The following table collects calculated values of the formation energy and lattice parameter a for 12 crystals of space group P-6. Each value was obtained with PW91, as implemented in VASP.

\begin{tabular}{lrr}
\hline
crystal & formation energy (eV/atom) & a (Å) \\
\hline
LiMgPt4 & -0.5560 & 4.81 \\
Ta2VN3 & -1.1067 & 5.14 \\
Ta2RuN3 & -0.4257 & 5.18 \\
Ta2NbN3 & -1.1764 & 5.26 \\
HfTa2N3 & -1.3834 & 5.30 \\
TaNbCN & -0.6954 & 5.30 \\
Ni6AsP2 & -0.4176 & 5.98 \\
Ni6As2P & -0.3136 & 6.04 \\
Pd6Si2Ge & -0.6284 & 6.65 \\
TaCo6SiGe & -0.1265 & 6.78 \\
TaNi6SiGe & -0.2617 & 6.82 \\
TaIr6SiGe & -0.2140 & 7.39 \\
\hline
\end{tabular}

The lattice parameter a ranges from 4.81 Å for LiMgPt4 to 7.39 Å for TaIr6SiGe. The formation energy and the lattice parameter a tend to increase together. The tendency does not hold for LiMgPt4 and HfTa2N3: LiMgPt4 has the higher formation energy, -0.5560 eV/atom against -1.3834 eV/atom, but a smaller lattice parameter a, 4.81 Å against 5.30 Å. Ta2RuN3 and TaNbCN likewise do not follow the tendency. With -0.4257 eV/atom, Ta2RuN3 has a higher formation energy than TaNbCN, which reaches -0.6954 eV/atom. The lattice parameter a of Ta2RuN3 is nonetheless smaller, at 5.18 Å against 5.30 Å. Among the 4 entries that contain germanium, the mean lattice parameter a is 6.91 Å. Among the other entries, it is 5.38 Å.